Calculated lattice parameter c, formation energy and volume per atom for crystals of space group Immm that contain rhodium

We look at 6 crystals of space group Immm that contain rhodium in this table. The lattice parameter c, formation energy and volume per atom were calculated with PBE+U, using VASP 6.6.1.

| crystal | c (Å) | formation energy (eV/atom) | volume per atom (Å³) |
|---|---|---|---|
| Gd3Zn8Rh3 | 12.76 | -0.46 | 18.2 |
| Gd3Al8Rh3 | 12.44 | -0.69 | 18.9 |
| Eu3RhB4 | 11.65 | -0.07 | 19.3 |
| Eu2LuRh3Si8 | 12.16 | -0.52 | 17.0 |
| EuDyRh2As4 | 16.77 | -0.90 | 20.1 |
| Eu12Rh5Sb | 10.99 | -0.36 | 30.5 |

Crystals with a higher formation energy tend to have a smaller lattice parameter c. Take Gd3Zn8Rh3 and Gd3Al8Rh3. The formation energy of Gd3Zn8Rh3 is higher, -0.46 eV/atom against -0.69 eV/atom. But its lattice parameter c is larger, 12.76 Å against 12.44 Å. EuDyRh2As4 has the largest lattice parameter c in the table, at 16.77 Å. Eu12Rh5Sb has the smallest lattice parameter c, at 10.99 Å.